The table lists the density, formation energy and volume per atom of 8 crystals of space group R-3c that contain oxygen, calculated with SevenNet-0 in SevenNet 0.13.0. The mean atomic mass follows directly from the composition and is not a calculated quantity.

```
crystal	density (g/cm³)	formation energy (eV/atom)	volume per atom (Å³)	mean atomic mass (u)
Al2O3	3.867	-3.0449	8.8	20.39
Sr4HfO6	5.840	-3.0069	16.2	56.81
LuInO3	8.013	-2.5279	14.0	67.56
Ga2O3	6.193	-1.8514	10.1	37.49
NbCuO3	5.925	-1.8368	11.5	40.89
HfPb4O6	9.956	-1.6264	16.7	100.30
In2O3	6.939	-1.5967	13.3	55.53
Tl2O3	10.069	-0.6833	15.1	91.35
```

The highest formation energy belongs to Tl2O3 and the lowest formation energy to Al2O3. A higher formation energy mostly goes with a higher density. NbCuO3 and LuInO3 do not follow this: NbCuO3 has the higher formation energy (−1.8368 eV/atom against −2.5279 eV/atom), but its density is lower (5.925 g/cm³ against 8.013 g/cm³).